Films with (001) faces and their calculated work function, maximum atomic spin moment and mean nearest-neighbour distance

The table below lists the work function, maximum atomic spin moment and mean nearest-neighbour distance of 7 films with (001) faces, calculated with PBEsol in VASP 6.6.1.

```json
[
  {"crystal": "Ni(001)", "crystal structure": "–", "film": "9 Å, Ni at the surface", "work function (eV)": 5.049, "max. spin moment of an atom (μB)": 0.71, "mean nearest-neighbour distance (Å)": 2.414},
  {"crystal": "Ta2FeNiB4(001)", "crystal structure": "–", "film": "8 Å, Fe at the surface", "work function (eV)": 4.805, "max. spin moment of an atom (μB)": 1.35, "mean nearest-neighbour distance (Å)": 1.987},
  {"crystal": "Co2PtIr(001)", "crystal structure": "–", "film": "9 Å, Pt at the surface", "work function (eV)": 5.295, "max. spin moment of an atom (μB)": 1.83, "mean nearest-neighbour distance (Å)": 2.532},
  {"crystal": "Fe(001)", "crystal structure": "bcc", "film": "9.8 Å", "work function (eV)": 4.034, "max. spin moment of an atom (μB)": 2.88, "mean nearest-neighbour distance (Å)": 2.402},
  {"crystal": "LiFeO2(001)", "crystal structure": "I4_1/amd", "film": "8.1 Å", "work function (eV)": 4.326, "max. spin moment of an atom (μB)": 3.46, "mean nearest-neighbour distance (Å)": 1.980},
  {"crystal": "Mn3Co2O5(001)", "crystal structure": "–", "film": "11 Å, Co at the surface", "work function (eV)": 3.968, "max. spin moment of an atom (μB)": 3.96, "mean nearest-neighbour distance (Å)": 2.016},
  {"crystal": "MnO(001)", "crystal structure": "rock salt", "film": "17.4 Å", "work function (eV)": 3.043, "max. spin moment of an atom (μB)": 4.27, "mean nearest-neighbour distance (Å)": 2.156}
]
```

Crystals with a larger maximum atomic spin moment tend to have a smaller work function, although the trend is not strict. An exception is Co2PtIr(001): its maximum atomic spin moment (1.83 μB) is larger than that of Ni(001) (0.71 μB), yet its work function (5.295 eV) is larger than that of Ni(001) (5.049 eV). The 3 crystals that contain oxygen have a mean maximum atomic spin moment of 3.90 μB, against 1.69 μB for the others.